The table lists 6 crystals that contain manganese with their maximum atomic spin moment and minimum direct gap. All values were calculated with HSE06 in VASP 6.6.1. The crystal structures were relaxed beforehand with another method, PBEsol.

| crystal | max. spin moment of an atom (μB) | minimum direct gap (eV) |
|---|---|---|
| ZrTiMn2O6 (R3) | 4.55 | 3.509 |
| MnGeO3 (R-3) | 4.55 | 3.528 |
| TiMnO3 (R-3) | 4.49 | 3.191 |
| MgMnTeSe (Cm) | 4.46 | 1.084 |
| KMnSb (P4/nmm) | 4.27 | 1.834 |
| CaMnAsF (P4/nmm) | 4.04 | 1.750 |

As a tendency, the minimum direct gap is larger in crystals whose maximum atomic spin moment is larger. Compare MgMnTeSe with KMnSb. The maximum atomic spin moment is 4.46 μB for MgMnTeSe and 4.27 μB for KMnSb. The minimum direct gap is 1.084 eV for MgMnTeSe and 1.834 eV for KMnSb, so it is smaller for the crystal with the larger maximum atomic spin moment. The mean maximum atomic spin moment is 4.53 μB for the 3 crystals that contain oxygen, and 4.26 μB for the others. These calculations do not show whether all of these crystals can be made. Some exist only on paper.